# Point defects in crystals that contain osmium and their calculated maximum shift of a host atom and outward shift of the neighbours

For each of 6 point defects in crystals that contain osmium, the workflow calculated the maximum shift of a host atom and outward shift of the neighbours with PET-OMAD-S, using UPET 0.3.1. The results are collected in the following table.

```
crystal    crystal structure                                      defect  max. shift of a host atom (Å)  mean outward shift of neighbours (Å)
CsOs2O6                Fd-3m                Os vacancy, cell of 35 atoms                            0.2                                 0.067
ZrOs               CsCl type                Zr vacancy, cell of 31 atoms                            0.1                                 0.035
OsSe2                   Pa-3                Os vacancy, cell of 23 atoms                            0.0                                 0.028
MgHfOs2C4               P4mm         Hf-on-Mg antisite, cell of 32 atoms                            0.1                                -0.051
OsB2                    Pmmn                Os vacancy, cell of 23 atoms                            0.1                                -0.064
Al13Os4                 C2/m  Al vacancy (site 2 of 7), cell of 33 atoms                            1.0                                -0.163
```

In this table, maximum shift of a host atom and outward shift of the neighbours show no clear relation to each other. Among all entries, the Os vacancy in CsOs2O6 shows the largest outward shift of the neighbours and the Al vacancy in Al13Os4 the smallest outward shift of the neighbours, with values of 0.067 Å and -0.163 Å respectively.